**Crystals with the fluorite structure: minimum direct gap, density and mean nearest-neighbour distance**

This table holds calculated minimum direct gap, density and mean nearest-neighbour distance for 9 crystals with the fluorite structure. The method is MS2, and the program is GPAW.

```json
[
  {"crystal": "CaF2", "minimum direct gap (eV)": 7.86, "density (g/cm³)": 3.19, "mean nearest-neighbour distance (Å)": 2.3638},
  {"crystal": "SrF2", "minimum direct gap (eV)": 7.36, "density (g/cm³)": 4.26, "mean nearest-neighbour distance (Å)": 2.5154},
  {"crystal": "GeF2", "minimum direct gap (eV)": 4.19, "density (g/cm³)": 4.58, "mean nearest-neighbour distance (Å)": 2.3523},
  {"crystal": "BaF2", "minimum direct gap (eV)": 7.15, "density (g/cm³)": 4.82, "mean nearest-neighbour distance (Å)": 2.6969},
  {"crystal": "SnF2", "minimum direct gap (eV)": 3.32, "density (g/cm³)": 5.35, "mean nearest-neighbour distance (Å)": 2.5086},
  {"crystal": "CdF2", "minimum direct gap (eV)": 3.78, "density (g/cm³)": 6.39, "mean nearest-neighbour distance (Å)": 2.3324},
  {"crystal": "PbF2", "minimum direct gap (eV)": 4.51, "density (g/cm³)": 7.90, "mean nearest-neighbour distance (Å)": 2.5575},
  {"crystal": "HgF2", "minimum direct gap (eV)": 1.24, "density (g/cm³)": 9.24, "mean nearest-neighbour distance (Å)": 2.4060},
  {"crystal": "HfO2", "minimum direct gap (eV)": 4.00, "density (g/cm³)": 10.87, "mean nearest-neighbour distance (Å)": 2.1858}
]
```

Density ranges from 3.19 g/cm³ for CaF2 to 10.87 g/cm³ for HfO2. A higher density tends to go with a smaller minimum direct gap. PbF2 and SnF2 break the pattern. The density of PbF2 is higher (7.90 g/cm³ against 5.35 g/cm³), but its minimum direct gap is larger (4.51 eV against 3.32 eV). Replacing one element by its heavier group neighbours raises the density each time: GeF2 4.58 g/cm³, SnF2 5.35 g/cm³, PbF2 7.90 g/cm³.